**Tabulated elastic constant C11 and bulk modulus of crystals that contain magnesium**

Calculations with PET-OMAD-S, carried out in UPET, provide the elastic constant C11 and bulk modulus of the 17 crystals that contain magnesium listed below.

```
crystal          structure  C11 (GPa)  bulk modulus (GPa)
MgSn2Br6             P-31m         43               32.17
LaMg3                Fm-3m         46               34.56
MgHg3Te2S2            P3m1         63               46.80
MgCdAsCl             P-6m2         71               49.41
Mg2ZnCd3Se5S          P3m1         68               50.72
Y2MgSe4             spinel         68               52.97
Mg5SeS4                R3m         81               53.65
LaMg3Si2            P6/mmm         75               55.44
MgCd3SeS3              R3m         82               56.61
Mg5Ge3H             I4/mcm        100               57.07
Mg3ZnHg2S6            P3m1         82               59.21
MgAgSn        half-Heusler         77               60.06
MgAgSb        half-Heusler         69               61.86
Mg2BeAsP              P3m1        122               66.27
MgNiBi        half-Heusler        129               71.82
MgNb3                Pm-3n        194              128.46
MgGeN2               I-42d        238              151.06
```

A tendency is apparent: where the bulk modulus is higher, the elastic constant C11 is usually higher as well. One exception is MgAgSb, compared with Mg5SeS4. Although the bulk modulus of MgAgSb is higher (61.86 GPa against 53.65 GPa), its elastic constant C11 (69 GPa) is lower than that of Mg5SeS4 (81 GPa).